**Results: Debye temperature and density of crystals that contain nitrogen**

The values of Debye temperature and density shown here for 11 crystals that contain nitrogen come from PET-OMAD-S calculations carried out in UPET.

| crystal | structure | elastic Debye temperature (K) | density (g/cm³) |
|---|---|---|---|
| TaMoN | I-4m2 | 472.72 | 13.048 |
| Hf5Nb2N7 | C2/m | 504.38 | 12.508 |
| Sc3Ta3Ga2N2 | Amm2 | 384.09 | 9.319 |
| Ti2WMoCN | Imm2 | 458.20 | 9.109 |
| Ti4Mo3N7 | C2/m | 656.91 | 7.156 |
| ZnIn2SnN4 | Pm | 391.17 | 6.714 |
| YAlInN3 | C2/m | 579.81 | 6.318 |
| YSc2Ga2N5 | R3m | 552.38 | 5.838 |
| Sc5GaN6 | C2/m | 799.41 | 4.819 |
| Mg4HfN4 | P-43m | 547.94 | 4.708 |
| Y3AlN4 | P3m1 | 313.22 | 4.600 |

TaMoN has the highest density in the table, at 13.048 g/cm³, while Y3AlN4 has the lowest density, at 4.600 g/cm³. Across these crystals, the Debye temperature and the density do not appear to be related in any obvious way. The 3 crystals that contain molybdenum have a mean density of 9.771 g/cm³, compared with 6.853 g/cm³ for the rest.